This table gathers the ionisation energy, minimum direct gap and electron affinity of 11 films with (100) faces, all computed at the HSE06 level with VASP. The geometries were not optimised in these calculations but taken from an earlier relaxation with PBE.

```
crystal	crystal structure	film	ionisation energy (eV)	minimum direct gap (eV)	electron affinity (eV)
SiO2(100)	P4_12_12	7.6 Å	9.401	7.38	2.018
HfTiO4(100)	P2_1	4.9 Å	8.418	4.30	4.221
ZrTiO4(100)	P2_1	9.9 Å	8.252	4.05	4.199
SiGeO4(100)	P2_1	13.2 Å	7.820	2.71	5.109
ZrO2(100)	–	9 Å, Zr at the surface	6.027	4.50	1.722
Zn4CdTe5(100)	I-4m2	8.9 Å	5.738	2.40	3.336
BaHCl(100)	P4/nmm	8.8 Å	5.728	4.86	1.032
Ga4InAs5(100)	Imm2	8.3 Å	5.376	1.71	3.665
SiSn(100)	Pmm2	6.4 Å, H-capped	5.098	2.03	3.066
Sc2GeTe2Se2(100)	Imm2	8.5 Å	4.888	1.12	3.767
K2PdAs2(100)	Cmcm	13.2 Å	3.214	1.06	2.152
```

The spread in minimum direct gap is bounded by K2PdAs2(100), at 1.06 eV, and SiO2(100), at 7.38 eV. Crystals with a larger minimum direct gap tend, on the whole, to have a higher ionisation energy as well. One departure from the rule concerns BaHCl(100) and ZrTiO4(100). Although BaHCl(100) has the larger minimum direct gap (4.86 eV, compared with 4.05 eV), its ionisation energy of 5.728 eV is lower than the 8.252 eV of ZrTiO4(100). A mean minimum direct gap of 4.59 eV is found for the 5 entries that contain oxygen, compared with 2.20 eV for the rest.